A table of lattice parameter a and density for crystals of the CsCl type

The 10 crystals of the CsCl type in the table were treated with r2SCAN in VASP, and their lattice parameter a and density are given as calculated. Unlike the other columns, the mean atomic mass comes from the formula, not from the calculations.

```
crystal  mean atomic mass (u)  a (Å)  density (g/cm³)
AlCu                       45   2.96              5.8
AlRh                       65   2.98              8.2
WS                        108   3.04             12.7
HoBi                      187   3.93             10.2
CuO                        40   2.60              7.5
AuSb                      159   3.55             11.9
FeCo                       57   2.84              8.4
CaTi                       44   3.76              2.8
TiO                        32   2.63              5.8
GaGe                       71   3.32              6.4
```

Crystals with a larger lattice parameter a tend to have a higher mean atomic mass as well. The trend does not hold for CaTi relative to AlRh. The lattice parameter a is larger for CaTi (3.76 Å) than for AlRh (2.98 Å), while the mean atomic mass is lower for CaTi (44 u) than for AlRh (65 u). The smallest lattice parameter a, 2.60 Å, belongs to CuO, and the largest, 3.93 Å, to HoBi.